Computed formation energy and Fermi velocity of crystals that contain arsenic

The table below lists 7 crystals that contain arsenic with their formation energy and Fermi velocity. All of these values come from r2SCAN calculations run in the unnamed plane-wave code.

```
crystal	formation energy (eV/atom)	mean Fermi velocity (×10⁵ m/s)
Ce2AsN (R-3m)	-1.502	0.98
HfTiAsC (P3m1)	-0.845	2.84
AlInAs2 (P-6m2)	-0.149	3.84
CuGeAsTe (R3m)	-0.055	4.42
Hg2AsBr (R-3m)	-0.116	6.73
Al2AsP (R-3m)	-0.322	6.89
HgAsSe2 (R-3m)	-0.020	7.57
```

- Roughly speaking, the crystals that have the higher Fermi velocity are also the ones with the higher formation energy, though there are exceptions.
- Al2AsP and CuGeAsTe go against the trend. Al2AsP has the higher Fermi velocity of the two (6.89 ×10⁵ m/s versus 4.42 ×10⁵ m/s), but its formation energy of -0.322 eV/atom is lower than the -0.055 eV/atom we get for CuGeAsTe.
- If you scan the formation energy column, the top value belongs to HgAsSe2 with -0.020 eV/atom and the bottom value to Ce2AsN with -1.502 eV/atom.